Calculations with SCAN in GPAW 26.7.0 gave the mean nearest-neighbour distance, density and band gap of 9 crystals that contain potassium, which are listed in the table. No calculation was needed for the mean atomic mass, which followed from the formula.

\begin{tabular}{lrrrrr}
\hline
crystal & structure & mean nearest-neighbour distance (Å) & mean atomic mass (u) & density (g/cm³) & band gap (eV) \\
\hline
K3Li & Fm-3m & 4.1979 & 31 & 0.906 & 0.000 \\
KLi & CsCl type & 3.9064 & 23 & 0.833 & 0.000 \\
K3Bi & Fm-3m & 3.6950 & 82 & 3.488 & 0.691 \\
KI & CsCl type & 3.6926 & 83 & 3.556 & 4.041 \\
K2Te & antifluorite & 3.5277 & 69 & 2.528 & 2.559 \\
KLi3 & Fm-3m & 3.5033 & 15 & 0.751 & 0.000 \\
KS & P-62m & 2.6514 & 36 & 1.976 & 1.763 \\
KNbO3 & P4mm & 2.0845 & 36 & 4.648 & 2.119 \\
CsKHfH6O6 & R3 & 1.2984 & 30 & 4.284 & 5.489 \\
\hline
\end{tabular}

K3Bi and KI had nearly the same density (3.488 g/cm³ and 3.556 g/cm³) but clearly different band gaps (0.691 eV and 4.041 eV). The band gap mostly rose with the density across the table. KNbO3 (density 4.648 g/cm³, band gap 2.119 eV) and KI (density 3.556 g/cm³, band gap 4.041 eV) did not fit: the crystal with the higher density had the smaller band gap. Averaged over the 3 crystals that contain lithium, the band gap was 0.000 eV, against 2.777 eV for the rest.